The table below lists the ionisation energy and band gap of 13 single layers, all calculated with PBE0@PBE in GPAW 26.7.0. The geometries were taken from an earlier relaxation with PBE+D3(BJ).

```
crystal,ionisation energy (eV),band gap (eV)
AlOF,9.63,8.232
ZnCdCl4,9.21,6.225
SnS2,7.69,3.089
ZrS2,7.28,2.752
PbI2,7.22,4.042
SnSe2,6.81,2.080
Zr3Se2S4,6.76,2.262
CdSbSe3,6.60,2.298
BiSbTeSe2,6.16,1.992
As2Se3,5.77,1.894
WSe2,5.70,2.869
As2Te3,5.33,1.675
SbAsTe2S,5.33,1.738
```

Among all entries, the largest band gap is found for AlOF and the smallest band gap for As2Te3, with values of 8.232 eV and 1.675 eV respectively. Sorting the crystals by ionisation energy reveals a general tendency for the band gap to be larger where the ionisation energy is higher. The trend does not hold for every pair. For SnSe2 the ionisation energy is 6.81 eV, higher than the 5.70 eV of WSe2, but the band gap of SnSe2 is 2.080 eV, which is smaller than the 2.869 eV found for WSe2. For the 3 crystals that contain arsenic, the band gap averages 1.769 eV. The remaining entries average 3.584 eV.